# Distance to the site's neighbours and maximum gap near the Fermi level for a set of aluminium-doped crystals

For this exercise we took 10 aluminium-doped crystals and calculated their distance to the site's neighbours and maximum gap near the Fermi level with PBEsol, using VASP 6.6.1. The results are in the table.

```
crystal,crystal structure,defect,mean distance to neighbours (Å),max. gap near the Fermi level (eV)
Cu2ZnSnSe4,I-42m,"Al-doped, cell of 32 atoms",2.433,0.3
Pb2TeSe,R-3m,"Al-doped, cell of 28 atoms",2.813,0.7
ZnO,P4_2/mnm,"Al-doped, cell of 32 atoms",1.801,0.8
MgZn5O6,C222,"Al-doped, cell of 24 atoms",1.805,1.0
Mg3CdO4,P-4m2,"Al-doped, cell of 32 atoms",1.807,1.5
MgZnO2,Cm,"Al-doped, cell of 36 atoms",1.807,1.9
Mg3ZnO4,Pm-3m,"Al-doped, cell of 64 atoms",1.951,2.1
Hf2SiSnO8,I-4m2,"Al-doped, cell of 48 atoms",1.750,3.3
BN,zinc blende,"Al-doped, cell of 54 atoms",1.751,4.1
SiO2,C2/c,"Al-doped, cell of 24 atoms",1.739,5.3
```

The largest maximum gap near the Fermi level in the table belonged to Al-doped SiO2, with 5.3 eV, and the smallest to Al-doped Cu2ZnSnSe4, with 0.3 eV. As a rule, a larger maximum gap near the Fermi level went along with a smaller distance to the site's neighbours in this table. The rule was a tendency, and it had exceptions.

Not all crystals followed this. Compared with Al-doped ZnO, Al-doped Mg3ZnO4 had a larger maximum gap near the Fermi level, 2.1 eV against 0.8 eV, and still a larger distance to the site's neighbours, 1.951 Å against 1.801 Å. Averaged over the 5 crystals that contain zinc, the maximum gap near the Fermi level was 1.2 eV. Averaged over the others, it was 3.0 eV.